Maximum atomic spin moment and mean nearest-neighbour distance calculated for films that contain vanadium

For 18 films that contain vanadium, the maximum atomic spin moment and mean nearest-neighbour distance were computed at the PBEsol level with the unnamed code. The results are collected in the table.

```
crystal               crystal structure                     film  max. spin moment of an atom (μB)  mean nearest-neighbour distance (Å)
CsVBr3(11-20)                  P6_3/mmc                   14.9 Å                               2.4                               2.7848
VNi4Si2Ge(100)                        –    9 Å, V at the surface                               1.5                               2.3175
VWO4(100)                          Cmmm                   13.2 Å                               1.1                               1.8808
VTl2CS(11-20)                     P-6m2                    5.2 Å                               0.7                               2.3247
Li10V3Cr2Al5O20(100)                  –  10 Å, Cr at the surface                               2.5                               1.8529
Ta5V3Pd(100)                          –   10 Å, V at the surface                               1.9                               2.7010
V3CuRu2(110)                          –  13 Å, Cu at the surface                               1.2                               2.5272
HfVSe4(001)                      P2_1/c                   11.9 Å                               1.3                               2.4282
TaVO4(010)                         Cmmm                    6.7 Å                               1.4                               1.9202
NbVIr2(101)                           –    9 Å, V at the surface                               1.0                               2.5942
Zr2Ti2VN5(010)                     Imm2                    6.5 Å                               0.0                               2.0840
Ti8V4C3O3(110)                        –    7 Å, V at the surface                               1.3                               2.0367
Li2VAlO4(100)                      Pmmn                   10.1 Å                               1.4                               1.8525
Ta2Nb3VC3(11-20)                      –    9 Å, V at the surface                               0.4                               2.0903
CaVO3(100)                            –    8 Å, O at the surface                               0.9                               1.9243
VCo6Ge6(10-11)                   P6/mmm                    3.7 Å                               1.8                               2.2960
V8Pd5Pt5(001)                         –   7 Å, Pt at the surface                               0.4                               2.5225
VNi3Rh5(100)                          –   8 Å, Ni at the surface                               0.4                               2.4593
```

No clear relation between the mean nearest-neighbour distance and the maximum atomic spin moment is apparent in this table. Although Li10V3Cr2Al5O20(100) and Li2VAlO4(100) have almost equal mean nearest-neighbour distances, 1.8529 Å and 1.8525 Å, their maximum atomic spin moments are clearly different, at 2.5 μB and 1.4 μB.